For 6 sheets that contain tungsten, the table gives the electron affinity, ionisation energy and band gap. These values come from calculations with r2SCAN+rVV10, carried out in VASP. For the structures themselves we relied on a previous relaxation with rev-vdW-DF2.

| crystal | form | electron affinity (eV) | ionisation energy (eV) | band gap (eV) |
|---|---|---|---|---|
| WTe2 | 4 layers | 3.77 | 4.8 | 1.01 |
| WMoTe4 | single layer | 3.73 | 4.9 | 1.20 |
| WTeSe | single layer | 3.70 | 5.0 | 1.30 |
| WMoSe4 | 2 layers | 3.94 | 5.3 | 1.38 |
| WS2 | 2 layers | 3.99 | 5.6 | 1.57 |
| WSe2 | single layer | 3.57 | 5.3 | 1.74 |

The ionisation energy and the band gap tend to move together. A higher ionisation energy usually comes with a larger band gap, but not in every case. One exception is WS2 compared with WSe2. Although the ionisation energy of WS2 is higher, at 5.6 eV against 5.3 eV, its band gap of 1.57 eV is smaller than the 1.74 eV of WSe2. The mean band gap is 1.17 eV for the 3 crystals that contain tellurium and 1.56 eV for all the others.